Calculated minimum optical phonon frequency, effective electron mass and phonon-limited hole mobility at 300 K of crystals of four elements

Values of minimum optical phonon frequency, effective electron mass and phonon-limited hole mobility at 300 K are given for 10 crystals of four elements. They were obtained from r2SCAN calculations run in VASP. The mobility also draws on other calculations: HSE06 bands from VASP, and GGA electron–phonon couplings from Quantum ESPRESSO.

```
crystal	structure	min. optical phonon at Γ (cm⁻¹)	electron mass (mₑ)	hole mobility at 300 K (cm²/(V s))
MgZrAlIr	F-43m	151	1.3	76.3
MgZrInIr	F-43m	128	1.1	92.9
YSc2InN4	P4mm	113	0.3	119.4
MgZrTlIr	F-43m	116	1.1	137.8
AlGaInP3	P3m1	63	0.1	152.4
Al2GaAs2P	I-4m2	94	0.3	253.9
AlCdSbSe	R3m	45	0.1	269.8
AlIn2AsP2	I-4m2	58	0.1	311.3
AlGa2InAs4	P-4m2	54	0.1	329.4
GaInAsP	Pmm2	70	0.1	401.8
```

- Crystals with a larger effective electron mass tend to have a lower phonon-limited hole mobility at 300 K.
- An exception is MgZrTlIr: its effective electron mass is larger than that of YSc2InN4 (1.1 mₑ against 0.3 mₑ), yet its phonon-limited hole mobility at 300 K is higher (137.8 cm²/(V s) against 119.4 cm²/(V s)).
- GaInAsP has the highest phonon-limited hole mobility at 300 K in the table, 401.8 cm²/(V s). The lowest is that of MgZrAlIr, 76.3 cm²/(V s).